For 11 point defects in crystals that contain gallium, the change in volume per atom and distance to the site's neighbours were calculated with MACE-MPA-0, using MACE, and are collected in the table below.

| crystal | crystal structure | defect | change in volume (%) | mean distance to neighbours (Å) |
|---|---|---|---|---|
| Ga3InN4 | Pm | 16.7% Si | −2.18 | 1.81 |
| AlGa2InO6 | R3 | Zn-doped, cell of 40 atoms | −0.96 | 2.18 |
| Ga2CdSe4 | I-4 | 10% Si, −0.5% biaxial strain in the (001) plane | −0.60 | 2.33 |
| GaIn3O6 | R3 | Sc-doped, cell of 40 atoms | −0.53 | 2.16 |
| Ga2SbAs | R3m | Ge-doped, cell of 28 atoms | 0.02 | 2.49 |
| Al2Ga4P3N3 | P3m1 | S-doped, cell of 36 atoms | 0.20 | 2.37 |
| ScGa2InO6 | R3 | Cd-doped, cell of 40 atoms | 0.47 | 2.31 |
| AlGa3In2As6 | P3m1 | Mg-doped, cell of 48 atoms | 1.13 | 2.60 |
| Al2GaP3 | P3m1 | Sn-doped, cell of 24 atoms | 1.70 | 2.53 |
| GaCuSe2 | I-42d | Hg-doped, cell of 32 atoms | 2.52 | 2.68 |
| Ga2InCuO4 | P-6m2 | 25% As | 17.70 | 2.83 |

No crystal in the table has a change in volume per atom above that of Ga2InCuO4 with 25% As, which is 17.70 %, and none has one below that of Ga3InN4 with 16.7% Si, which is −2.18 %. Crystals with a larger distance to the site's neighbours tend to have a larger change in volume per atom as well, though not without exception. Not every pair follows the tendency. Ge-doped Ga2SbAs has the larger distance to the site's neighbours (2.49 Å, compared with 2.31 Å for Cd-doped ScGa2InO6), yet its change in volume per atom is smaller (0.02 %, compared with 0.47 %).